For 19 crystals of space group P4/mmm that contain cobalt we calculated the elastic constant C11 and density with EAM in LAMMPS 22 Jul 2025, and the results are in the table below. The mean atomic mass is not a calculated result. It follows directly from the formula.

```
crystal,C11 (GPa),mean atomic mass (u),density (g/cm³)
AlFeCo2,185.0,50,6.820
Fe2Co2NiPd,190.4,66,9.178
Fe3Co4Ni5,194.6,58,8.633
FeCoNi2,197.3,58,8.645
FeCo2Pd,200.6,70,9.401
Fe5Co4Ni,203.1,57,8.353
TaCo6Mo,216.4,79,10.644
Co9PdPt2,226.5,86,11.847
CoCu5,230.8,63,8.902
CoNi6Cu,234.9,59,8.922
Co2Ni5Pt,245.6,76,11.204
FeCoNiPt,250.9,92,12.897
CoNi6Pt,252.8,76,11.263
Fe6CoPt5,256.1,114,15.146
Fe3Co4Pt,261.3,75,10.911
Co2NiCu3,265.4,61,8.917
Co2PdPt,318.3,105,13.397
FeCo2Pt3,337.2,126,16.338
FeCo6Pt7,342.5,127,16.358
```

On the whole, the elastic constant C11 and the density go up together: a higher elastic constant C11 tends to come with a higher density. Co2NiCu3 and Co9PdPt2 go the other way. Although the elastic constant C11 of Co2NiCu3 (265.4 GPa) is higher than that of Co9PdPt2 (226.5 GPa), the density of Co2NiCu3 (8.917 g/cm³) is lower than that of Co9PdPt2 (11.847 g/cm³).

With an elastic constant C11 of 252.8 GPa for CoNi6Pt and 256.1 GPa for Fe6CoPt5, the two are almost equal there, yet the density is 11.263 g/cm³ against 15.146 g/cm³. FeCo6Pt7 comes out with the highest elastic constant C11, at 342.5 GPa, while AlFeCo2 has the lowest elastic constant C11, at 185.0 GPa. Crystals that contain platinum (9 of them) have a mean elastic constant C11 of 276.8 GPa, compared with 211.8 GPa for the others.